The table lists the calculated effective electron mass, minimum direct gap, formation energy and electronic permittivity of 9 crystals that contain oxygen. All values were obtained with PBEsol in VASP.

```
crystal	structure	electron mass (mₑ)	minimum direct gap (eV)	formation energy (eV/atom)	electronic relative permittivity
MgZnW2O8	P2	1.711	3.1	-2.26	4.94
ZrHf3O8	I-42m	0.807	4.4	-3.62	5.25
La2ScAlO6	I4/m	0.674	3.5	-3.52	5.04
NaPTeH2O3	Cm	0.524	2.9	-1.39	3.49
BaSrZrHfO6	Pmmm	0.472	3.4	-3.43	4.69
Sr6HfO8	Fm-3m	0.458	3.7	-3.04	3.66
Na2GeO3	Cmc2_1	0.419	3.3	-1.85	2.73
Na3LiO2	Pn-3m	0.367	2.4	-1.31	3.15
MgAl4CdO8	F-43m	0.339	3.6	-2.80	3.40
```

Crystals with a larger minimum direct gap tend to have a lower formation energy. Sr6HfO8 and La2ScAlO6 depart from this tendency. The minimum direct gap of Sr6HfO8 is larger (3.7 eV against 3.5 eV), but its formation energy is higher (-3.04 eV/atom against -3.52 eV/atom).

Not all of these crystals are necessarily possible to make. Calculations of this type cannot decide that, and some exist only on paper.